The table below lists the mean nearest-neighbour distance and formation energy of 16 crystals of space group R-3m, all of which I calculated with MACE-MPA-0 in MACE 0.3.16.

```
crystal	mean nearest-neighbour distance (Å)	formation energy (eV/atom)
Mg6SnO7	2.1491	-2.517
NaLi6BiO6	2.0456	-1.768
Hf3N2	2.2668	-1.499
TaNb3N4	2.2054	-0.932
TiWN2	2.1330	-0.900
Hf3Nb2C5	2.2869	-0.847
TaNbC2	2.2380	-0.594
Ni3Sn2S2	2.3470	-0.385
CoPdSi4	2.3357	-0.338
Li3Ga2	2.6726	-0.328
Li4GaIn2As	2.7652	-0.322
Al4CuRu	2.5188	-0.280
Ni4CuAgSn2	2.5679	-0.089
Pd4Mo	2.7589	-0.044
In4AsP3	2.7612	-0.007
AlInCo4Ru2	2.4785	0.064
```

- I found the largest mean nearest-neighbour distance for Li4GaIn2As, at 2.7652 Å, while the smallest belongs to NaLi6BiO6, at 2.0456 Å.
- Crystals with a higher formation energy mostly have a larger mean nearest-neighbour distance as well, though this is a tendency and not a strict rule.
- For AlInCo4Ru2 and Li4GaIn2As, the relation is reversed. The formation energy of AlInCo4Ru2 is higher (0.064 eV/atom against -0.322 eV/atom), but its mean nearest-neighbour distance is smaller (2.4785 Å against 2.7652 Å).